### Calculated minimum optical phonon frequency and mean nearest-neighbour distance of crystals that contain indium

Using vdW-DF-C09 as implemented in SIESTA, the minimum optical phonon frequency and mean nearest-neighbour distance were calculated for 10 crystals that contain indium. The results are shown below.

```
crystal            min. optical phonon at Γ (cm⁻¹)  mean nearest-neighbour distance (Å)
MgInAg2 (Heusler)                               95                               2.8928
GaInSe2 (R-3m)                                  77                               2.8562
In2Cu (I4/mcm)                                  74                               2.7668
InNiAu2 (P4/mmm)                                65                               2.8495
GaInAs2 (P-4m2)                                 60                               2.5374
GaIn2As2P (Imm2)                                47                               2.5340
GaInCu2O4 (P-3m1)                               37                               1.9111
In3Sb2As (Imm2)                                 35                               2.7175
AlGaIn2Sb4 (Amm2)                               31                               2.7251
InOF (Fddd)                                    -94                               2.1643
```

In this set, no crystal has a minimum optical phonon frequency above that of MgInAg2 (95 cm⁻¹), and none has one below that of InOF (-94 cm⁻¹). As a rule, the mean nearest-neighbour distance and the minimum optical phonon frequency rise together here, although the rule need not hold for every pair. Not every pair follows this. Although AlGaIn2Sb4 has a larger mean nearest-neighbour distance than GaIn2As2P (2.7251 Å against 2.5340 Å), its minimum optical phonon frequency is lower (31 cm⁻¹ against 47 cm⁻¹).

The table reports imaginary phonon frequencies as negative numbers. When such a negative frequency appears, we conclude that the structure, as set up here, is not stable. It is worth remembering that calculations like these do not show which of the crystals can be made. Some exist only on paper.